## The mean nearest-neighbour distance and surface energy of films that contain zirconium

For 16 films that contain zirconium, the table shows the mean nearest-neighbour distance and surface energy. These were obtained from PET-MAD-S 1.6 calculations in UPET.

```
crystal         crystal structure    film  mean nearest-neighbour distance (Å)  surface energy (J/m²)
ZrZnN2(11-20)                P3m1   6.5 Å                                 1.94                   1.57
ZrVN2(10-10)                 R-3m   4.5 Å                                 1.95                   2.36
ZrO2(101)                P4_2/nmc   5.9 Å                                 2.07                   1.22
ZrHf2WC4(010)                C2/m   8.0 Å                                 2.16                   3.34
Zr2HfN3(10-10)              P-3m1  11.1 Å                                 2.18                   2.56
ZrN(001)                rock salt  11.4 Å                                 2.24                   1.43
ZrHf2C3(010)                 Immm   6.9 Å                                 2.28                   1.85
ZrP2(010)                    Pnma   3.5 Å                                 2.34                   1.00
ZrVP(001)                    Pnma  11.7 Å                                 2.51                   2.44
ZrSnSe4(110)                 Imma   5.4 Å                                 2.53                   0.34
ZrPtSi2(100)               Pmn2_1   6.1 Å                                 2.53                   1.48
Zr3Si(110)                 P4_2/n   7.7 Å                                 2.77                   1.92
ZrTi3(0001)              P6_3/mmc   9.4 Å                                 2.81                   2.08
Zr2Zn(100)                 I4/mmm   4.9 Å                                 2.85                   1.87
ZrAu2(110)                 I4/mmm  12.5 Å                                 2.89                   1.35
LuZrAu4(100)                 C2/m  17.8 Å                                 2.90                   1.45
```

Knowing the surface energy of a crystal here says little about its mean nearest-neighbour distance. At the top of the range in surface energy stands ZrHf2WC4(010), with 3.34 J/m². At the bottom stands ZrSnSe4(110), with 0.34 J/m². Among the crystals, 3 contain hafnium. Their mean surface energy is 2.58 J/m², against 1.58 J/m² for the rest.